## Crystals with the cubic perovskite structure: density, lattice parameter a and formation energy

The table lists the density, lattice parameter a and formation energy of 9 crystals with the cubic perovskite structure, calculated with SevenNet-l3i5 in SevenNet. The mean atomic mass is not a calculated quantity. It follows directly from the chemical formula.

| crystal | density (g/cm³) | a (Å) | mean atomic mass (u) | formation energy (eV/atom) |
|---|---|---|---|---|
| KSnF3 | 3.42 | 4.708 | 43.0 | −2.47 |
| SrGeO3 | 6.02 | 3.859 | 41.6 | −2.19 |
| ZrSnO3 | 5.79 | 4.197 | 51.6 | −2.26 |
| LaAgO3 | 7.06 | 4.107 | 59.0 | −1.47 |
| LaAlS3 | 4.24 | 4.683 | 52.4 | −1.43 |
| LaGaO3 | 7.12 | 3.912 | 51.3 | −2.62 |
| RbSnF3 | 4.07 | 4.739 | 52.2 | −2.49 |
| PbSbO3 | 8.38 | 4.211 | 75.4 | −1.12 |
| CsSnF3 | 4.67 | 4.787 | 61.7 | −2.52 |

A higher density is mostly accompanied by a smaller lattice parameter a. Compared with SrGeO3, PbSbO3 has a higher density (8.38 g/cm³ against 6.02 g/cm³), while its lattice parameter a is larger (4.211 Å against 3.859 Å). The lattice parameter a averages 4.057 Å over the 5 entries that contain oxygen and 4.729 Å over all other entries.